# Crystals that contain bismuth: computed band gaps

Below you find the band gaps for 10 crystals that contain bismuth. The numbers are calculated values. We used PBEsol in GPAW with local orbitals. Before these calculations, the structures had been relaxed with r2SCAN. Unlike the other columns, the mean atomic mass depends only on the formula.

| crystal | structure | band gap (eV) | mean atomic mass (u) |
|---|---|---|---|
| GeBi2Te2S2 | Imm2 | 0.000 | 115.7 |
| In2Cu3Bi | Amm2 | 0.000 | 104.9 |
| Si3Bi | Im-3m | 0.000 | 73.3 |
| In2Bi3Sb | P-6m2 | 0.000 | 163.1 |
| GeBi2Te2S2 | Cm | 0.260 | 115.7 |
| ScAg2BiS4 | P2/m | 0.674 | 74.7 |
| NaBeBi | P6_3/mmc | 0.794 | 80.3 |
| SrBi2O6 | P-31m | 1.196 | 66.8 |
| Ca2TaBiO6 | Fm-3m | 1.760 | 56.6 |
| Ca2TaBiO6 | C2/m | 2.171 | 56.6 |

The 3 crystals that contain oxygen have a mean band gap of 1.709 eV. For the others the mean is 0.247 eV. In most cases a higher mean atomic mass goes with a smaller band gap. GeBi2Te2S2 (Cm) and Si3Bi break the pattern. GeBi2Te2S2 (Cm) has the higher mean atomic mass, at 115.7 u against 73.3 u. Its band gap, 0.260 eV, is larger than the 0.000 eV of Si3Bi. Keep in mind that PBEsol usually gives band gaps smaller than those measured. Some of these crystals exist only on paper. Calculations of this kind cannot show which of them can be made.